### Crystals that contain silicon: minimum direct gap, mean nearest-neighbour distance and density

The table lists the minimum direct gap, mean nearest-neighbour distance and density of 16 crystals that contain silicon, calculated with optB86b-vdW in VASP 6.6.1. Unlike the other columns, the mean atomic mass was obtained from the formula alone.

```
crystal	structure	minimum direct gap (eV)	mean atomic mass (u)	mean nearest-neighbour distance (Å)	density (g/cm³)
SiO2	Fddd	5.613	20.0	1.62	2.4
SiO2	P6_222	5.701	20.0	1.62	2.4
SiC2	P-3m1	2.234	17.4	1.64	3.1
ZrSiO4	F-43m	4.658	30.6	1.69	2.1
SiC	P6_3/mmc	1.614	20.0	1.79	2.0
TiSiC2	P3m1	0.944	25.0	1.94	3.5
Ca2SiO4	I4/mmm	5.130	24.6	1.95	3.8
SiS2	I-42d	3.017	30.7	2.15	2.4
Be2SiSnP4	I-4	1.291	36.1	2.23	3.3
Si3Ge	R3m	1.102	39.2	2.37	3.1
Si2Ge	C2/m	1.067	42.9	2.38	3.3
SiSeS	P3m1	1.410	46.4	2.39	3.9
SiGe	Pm	0.285	50.4	2.40	3.8
SiGe3	R3m	0.285	61.5	2.43	4.6
SiGe2	I4_1/amd	0.526	57.8	2.43	4.3
MgSiAs2	I-42d	1.203	50.6	2.44	3.5
```

As a tendency, the minimum direct gap was smaller for crystals with a larger mean nearest-neighbour distance. One exception was SiSeS: its mean nearest-neighbour distance was larger than that of TiSiC2 (2.39 Å against 1.94 Å), yet its minimum direct gap was larger (1.410 eV against 0.944 eV). Of the entries, 4 contain oxygen. Their mean minimum direct gap was 5.276 eV, compared with 1.248 eV for the others. SiO2 (Fddd) and SiC2 had nearly the same mean nearest-neighbour distance (1.62 Å and 1.64 Å), but their minimum direct gap differed clearly (5.613 eV against 2.234 eV).